### Calculated maximum shift of a host atom, defect formation energy and outward shift of the neighbours for point defects in crystals that contain copper

Below are the maximum shift of a host atom, defect formation energy and outward shift of the neighbours of 11 point defects in crystals that contain copper. The calculations used SevenNet-0 as implemented in SevenNet 0.13.0.

```
crystal	crystal structure	defect	max. shift of a host atom (Å)	defect formation energy (eV)	mean outward shift of neighbours (Å)
Ba2NaCu2AgO4	P-1	Ba vacancy, cell of 29 atoms	1.17	4.3	0.3
CuRh2S4	spinel	S vacancy, cell of 27 atoms	0.53	0.8	0.3
AlGaCu2S4	P-3m1	Al vacancy, cell of 31 atoms	0.52	3.9	0.1
SrCuSb	P6_3/mmc	Sb vacancy, cell of 23 atoms	0.26	2.2	0.3
Al3CuRu2	P4/mmm	Al-on-Cu antisite, cell of 24 atoms	0.25	0.2	0.0
Al4CuPt	I422	Cu-on-Al antisite, cell of 24 atoms	0.20	0.4	0.0
CuPd2Sn	P4/mmm	Sn-on-Cu antisite, cell of 32 atoms	0.19	0.1	0.1
Cu3Pd	P4/mmm	Pd vacancy, −2% biaxial strain in the (001) plane, cell of 31 atoms	0.12	1.2	-0.1
Al4CuRh	I422	Cu vacancy, cell of 23 atoms	0.11	0.4	-0.1
CeCu2Si2	I4/mmm	Cu-on-Ce antisite, cell of 25 atoms	0.08	3.8	0.0
CuRh2Se4	spinel	Cu vacancy, cell of 27 atoms	0.05	0.3	0.0
```

The outward shift of the neighbours and the maximum shift of a host atom tend to rise together: a larger outward shift of the neighbours usually comes with a larger maximum shift of a host atom. The tendency does not hold for the Cu vacancy in CuRh2Se4 and the Pd vacancy in Cu3Pd. Although the Cu vacancy in CuRh2Se4 has a larger outward shift of the neighbours (0.0 Å against -0.1 Å), its maximum shift of a host atom of 0.05 Å is smaller than the 0.12 Å of the Pd vacancy in Cu3Pd.

Also compare the Sn-on-Cu antisite in CuPd2Sn with the Al-on-Cu antisite in Al3CuRu2. Although the outward shift of the neighbours of the Sn-on-Cu antisite in CuPd2Sn is larger (0.1 Å versus 0.0 Å), its maximum shift of a host atom is smaller (0.19 Å versus 0.25 Å). Of all entries, the Ba vacancy in Ba2NaCu2AgO4 has the largest maximum shift of a host atom (1.17 Å) and the Cu vacancy in CuRh2Se4 the smallest maximum shift of a host atom (0.05 Å).